Table of band gap, elastic constant C11 and transverse speed of sound for crystals that contain tin

For 11 crystals that contain tin, the band gap, elastic constant C11 and transverse speed of sound given here come from PBE calculations run in Quantum ESPRESSO.

| crystal | structure | band gap (eV) | C11 (GPa) | transverse speed of sound (km/s) |
|---|---|---|---|---|
| AgAuSn | I4/mmm | 0.0 | 92.9 | 1.3 |
| AuPdSn | I4/mmm | 0.0 | 124.6 | 1.4 |
| SnSe | rock salt | 0.0 | 125.7 | 2.2 |
| WSn2 | P6_422 | 0.0 | 211.4 | 2.4 |
| CuSnPF | P4/mmm | 0.0 | 90.8 | 2.6 |
| SiGeSn2 | R3m | 0.0 | 97.5 | 2.6 |
| ZnSnO3 | R32 | 1.0 | 256.2 | 2.8 |
| TiCo2Sn | Heusler | 0.0 | 236.7 | 3.0 |
| MgSnN2 | I-42d | 1.0 | 162.2 | 3.5 |
| SnC | rock salt | 0.0 | 242.8 | 3.5 |
| Si5SnC6 | P31m | 2.5 | 436.3 | 6.3 |

The elastic constant C11 tends to follow the transverse speed of sound: a higher transverse speed of sound usually comes with a higher elastic constant C11. CuSnPF and AuPdSn go against this tendency: CuSnPF has the higher transverse speed of sound (2.6 km/s against 1.4 km/s), yet its elastic constant C11 is lower (90.8 GPa against 124.6 GPa). Among these crystals, the highest elastic constant C11 belongs to Si5SnC6 and the lowest elastic constant C11 to CuSnPF.